**Computed elastic constant C11 and mean nearest-neighbour distance for crystals with the bcc structure**

I calculated the elastic constant C11 and mean nearest-neighbour distance of 6 crystals with the bcc structure with MS2 in VASP 6.6.1 and list the results in the table below.

| crystal | C11 (GPa) | mean nearest-neighbour distance (Å) |
|---|---|---|
| W | 555.2 | 2.734 |
| Mo | 497.1 | 2.725 |
| V | 296.9 | 2.575 |
| Nb | 252.8 | 2.863 |
| Au | 169.7 | 2.804 |
| Na | 6.8 | 3.680 |

The mean nearest-neighbour distance ranges from 2.575 Å for V to 3.680 Å for Na. In general, the elastic constant C11 is lower where the mean nearest-neighbour distance is larger, although the trend is not strict. An exception: W has a larger mean nearest-neighbour distance than V (2.734 Å against 2.575 Å), yet its elastic constant C11 of 555.2 GPa is higher than the 296.9 GPa of V.